## Calculated minimum optical phonon frequency, maximum zone-centre phonon frequency without LO shift and bulk modulus for crystals of space group P4/nmm

We calculated minimum optical phonon frequency, maximum zone-centre phonon frequency without LO shift and bulk modulus for 6 crystals of space group P4/nmm. The method was rev-vdW-DF2 and the program was VASP. The results are collected in the table below. The mean atomic mass is not a calculated result. It follows directly from the formula of each crystal.

```
crystal	min. optical phonon at Γ (cm⁻¹)	mean atomic mass (u)	max. phonon at Γ, no LO shift (cm⁻¹)	bulk modulus (GPa)
CsLiSe	57.3	73	345	21.73
MgAlSi	120.8	26	349	60.71
PbO	81.7	112	396	35.60
SnO	111.2	67	444	39.47
MgCdO2	79.6	42	559	141.48
NiO	170.1	37	607	100.69
```

For the minimum optical phonon frequency, the two ends of the range are NiO and CsLiSe. NiO sits at the top with 170.1 cm⁻¹, and CsLiSe sits at the bottom with 57.3 cm⁻¹. For most crystals here, the mean atomic mass and the minimum optical phonon frequency change in opposite directions. A higher mean atomic mass usually comes with a lower minimum optical phonon frequency. The tendency does not hold everywhere. Take PbO and CsLiSe. The mean atomic mass of PbO is 112 u and that of CsLiSe is 73 u, so PbO has the higher mean atomic mass. Even so, the minimum optical phonon frequency of PbO is higher than that of CsLiSe, 81.7 cm⁻¹ compared with 57.3 cm⁻¹.